The minimum direct gaps of 8 crystals of four elements were calculated with AM05 by means of Elk 10.4.9. The values are reported in the table below. The structures used here had previously been relaxed with PBEsol. The column of mean atomic masses is derived from the formulae and does not depend on the calculations.

\begin{tabular}{lrr}
\hline
crystal & minimum direct gap (eV) & mean atomic mass (u) \\
\hline
YScAlN3 (P3m1) & 1.395 & 34 \\
SrCaAsI (Pmm2) & 1.125 & 82 \\
Zn4TeSe2S (Pmm2) & 1.141 & 72 \\
ZnCd2SeS2 (P3m1) & 0.724 & 72 \\
ScPbSe2I (I-4m2) & 1.125 & 107 \\
YScInN3 (P3m1) & 1.979 & 48 \\
YScGaN3 (P3m1) & 1.720 & 41 \\
ZnCdSeS (P3m1) & 1.226 & 72 \\
\hline
\end{tabular}

Of all entries, the minimum direct gap of YScInN3 is the largest, with 1.979 eV. The minimum direct gap of ZnCd2SeS2 is the smallest, with 0.724 eV. The mean atomic mass tends to be lower where the minimum direct gap is larger. Comparison of YScInN3 with YScAlN3 shows a departure from this pattern. The minimum direct gap of YScInN3 is larger (1.979 eV compared with 1.395 eV), whereas its mean atomic mass is higher (48 u compared with 34 u). In the series YScAlN3 1.395 eV, YScGaN3 1.720 eV, YScInN3 1.979 eV, in which a single element is replaced by the next one down its group, the minimum direct gap rises at each step.